Let's start with the table. It holds the density of states near the Fermi level and substitution energy of 12 point defects in crystals that contain silicon, all computed with r2SCAN in GPAW.

| crystal | crystal structure | defect | DOS within 0.4 eV of the Fermi level (states/eV per atom) | substitution energy (eV) |
|---|---|---|---|---|
| Si3Ge3C2 | P3m1 | Sb-doped, cell of 32 atoms | 0.158 | 1.40 |
| V3Si | Pm-3n | Ge-doped, cell of 32 atoms | 1.179 | 0.44 |
| Si2Ge5Sn | P3m1 | Sb-doped, cell of 32 atoms | 0.173 | 0.53 |
| SiGeSn | P3m1 | Bi-doped, cell of 24 atoms | 0.191 | 1.20 |
| Si5Ge2Sn | P3m1 | Ga-doped, cell of 32 atoms | 0.077 | -0.02 |
| SiSnC2 | R3m | Bi-doped, cell of 28 atoms | 0.114 | 2.16 |
| VSiC2 | P3m1 | Bi-doped, cell of 48 atoms | 0.361 | 4.00 |
| MgCuSi | P-62m | Ge-doped, cell of 27 atoms | 0.374 | -0.05 |
| CaSi2 | R-3m | Y-doped, cell of 36 atoms | 0.274 | -0.20 |
| TaSiC2 | P3m1 | Nb-doped, cell of 36 atoms | 0.397 | 0.12 |
| Si7Sn | P3m1 | P-doped, cell of 32 atoms | 0.137 | 0.27 |
| HfVSi | P4/nmm | Al-doped, cell of 24 atoms | 0.491 | 1.67 |

Of all the crystals here, Ge-doped V3Si has the highest density of states near the Fermi level, at 1.179 states/eV per atom, and Ga-doped Si5Ge2Sn has the lowest, at 0.077 states/eV per atom. Sorting by density of states near the Fermi level tells you little about the substitution energy. The two don't follow each other in any obvious way in this set. We treat the defects as neutral, and the energies refer to exchanging atoms with the pure elements.